Calculated with PBE+U in VASP 6.6.1, the volume per atom, net spin moment per atom and band gap on the k-point mesh of 15 crystals of three elements are summarized in the following table. Gaps under 0.1 eV are given as zero.

| crystal | volume per atom (Å³) | net moment per atom (μB) | gap on the k-point mesh (eV) |
|---|---|---|---|
| Ba4Mn3F14 (P-62m) | 16.5 | 0.2 | 3.96 |
| NiS2O5 (C2/c) | 12.9 | 0.0 | 3.23 |
| Sr4Mn2O7 (Cmce) | 14.7 | 0.0 | 2.20 |
| Nb2Co4O9 (P-3c1) | 11.2 | 0.0 | 2.15 |
| VSeO4 (P2_1/c) | 13.3 | 0.2 | 1.76 |
| Lu2MnO4 (P4/ncc) | 13.1 | 0.0 | 0.96 |
| CrTl5F9 (Pmc2_1) | 20.2 | 0.1 | 0.66 |
| EuIr2P2 (P3_221) | 18.7 | 1.4 | 0.52 |
| EuInPd (Pnma) | 24.9 | 2.4 | 0.00 |
| EuRhSi (Pnma) | 19.4 | 2.4 | 0.00 |
| GdRu2B2 (Fddd) | 14.6 | 1.4 | 0.00 |
| Co2CuO4 (Imma) | 10.0 | 0.2 | 0.00 |
| GdMn4In8 (I4/mmm) | 20.9 | 0.4 | 0.00 |
| MnAg2O3 (Cmc2_1) | 14.9 | 0.5 | 0.00 |
| Eu5MgSb3 (P6_3/mcm) | 32.6 | 4.0 | 0.00 |

Crystals with a larger net spin moment per atom tend to have a smaller band gap on the k-point mesh. For Ba4Mn3F14 and Lu2MnO4, the trend does not hold: the net spin moment per atom is 0.2 μB for Ba4Mn3F14 and 0.0 μB for Lu2MnO4, whereas the band gap on the k-point mesh is 3.96 eV and 0.96 eV, respectively, so the band gap on the k-point mesh of Ba4Mn3F14 is larger. For the 4 entries that contain europium, the mean band gap on the k-point mesh is 0.13 eV, against 1.36 eV for the others.